Table of effective electron mass, mean nearest-neighbour distance and band gap for crystals of space group Cm that contain fluorine

This table contains calculated values of the effective electron mass, mean nearest-neighbour distance and band gap for 9 crystals of space group Cm that contain fluorine. The calculations were made with PBE in VASP.

| crystal | electron mass (mₑ) | mean nearest-neighbour distance (Å) | band gap (eV) |
|---|---|---|---|
| MgZnH3F | 0.481 | 1.8377 | 1.8 |
| Mg2Zn2H5F3 | 0.467 | 1.8417 | 2.4 |
| Mg2Zn2HF7 | 1.314 | 1.9217 | 4.7 |
| Al4As3F3 | 0.196 | 2.0724 | 1.9 |
| KScCd2F8 | 0.694 | 2.1084 | 3.6 |
| BaMgCl2F2 | 1.046 | 2.2809 | 5.3 |
| InTlBi2F8 | 0.863 | 2.2992 | 3.3 |
| BaMgBr2F2 | 0.482 | 2.3427 | 4.2 |
| BaMgI2F2 | 0.527 | 2.4390 | 2.7 |

Crystals with a larger band gap tend to have a larger effective electron mass as well. An exception is BaMgBr2F2: its band gap is larger than that of InTlBi2F8 (4.2 eV against 3.3 eV), yet its effective electron mass is smaller (0.482 mₑ against 0.863 mₑ). For the 3 crystals that contain barium, the band gap averages 4.1 eV. The remaining crystals average 3.0 eV. Band gaps calculated with PBE are usually smaller than measured ones.